**Crystals of space group P4/nmm compared by formation energy and maximum atomic spin moment**

This table covers 12 crystals of space group P4/nmm. For each, it gives the formation energy and maximum atomic spin moment, calculated with PBE+U in VASP.

```
crystal      formation energy (eV/atom)  max. spin moment of an atom (μB)
Ba2NiO3F                          -2.57                               1.5
LiNi2O2F                          -1.86                               1.8
CsRbV2F8                          -3.22                               1.9
Ca2CrO3F                          -3.11                               2.8
KLaMnO4                           -2.60                               3.1
CsLaMnO4                          -2.53                               3.1
LiCrPt2O4                         -1.35                               3.5
Ca2MnO3F                          -3.01                               3.8
EuCo4Ni6Si2                       -0.20                               6.6
EuNi2Bi2                          -0.30                               6.7
GdCu2P2                           -0.62                               6.9
GdGa2Au2                          -0.61                               7.0
```

The formation energy largely follows the maximum atomic spin moment. Crystals with a larger maximum atomic spin moment mostly show a higher formation energy. Ca2MnO3F and LiNi2O2F go against this trend. The maximum atomic spin moment of Ca2MnO3F is larger (3.8 μB against 1.8 μB). Yet its formation energy is lower: -3.01 eV/atom against -1.86 eV/atom.